Computed Fermi velocity and density of states near the Fermi level for crystals of three elements

Using LDA in Elk, we calculated the Fermi velocity and density of states near the Fermi level of 6 crystals of three elements, and the results are listed below. Before these calculations, the crystal structures were relaxed with PBE. Mean atomic mass needs no calculation of the crystal. It is fixed by the formula.

```
crystal           mean Fermi velocity (×10⁵ m/s)  mean atomic mass (u)  DOS within 0.2 eV of the Fermi level (states/eV per atom)
CuAgAu2 (P4/mmm)                          10.539                 141.3                                                      0.295
TaAlCu2 (P4mm)                             5.695                  83.8                                                      0.372
Hf2SiC (P4/mmm)                            4.475                  99.3                                                      0.169
Zr2NCl (P-6m2)                             3.958                  58.0                                                      0.370
RuWN2 (P3m1)                               3.549                  78.2                                                      0.603
CdCuS2 (P-4m2)                             2.998                  60.0                                                      0.783
```

There is a general tendency for the density of states near the Fermi level to be lower in crystals whose Fermi velocity is higher. Counterexample: CuAgAu2, Fermi velocity 10.539 ×10⁵ m/s, density of states near the Fermi level 0.295 states/eV per atom, against Hf2SiC, Fermi velocity 4.475 ×10⁵ m/s, density of states near the Fermi level 0.169 states/eV per atom. The Fermi velocity is higher for CuAgAu2, the density of states near the Fermi level higher. At the top end of the density of states near the Fermi level range sits CdCuS2 with 0.783 states/eV per atom, and at the bottom end sits Hf2SiC with 0.169 states/eV per atom.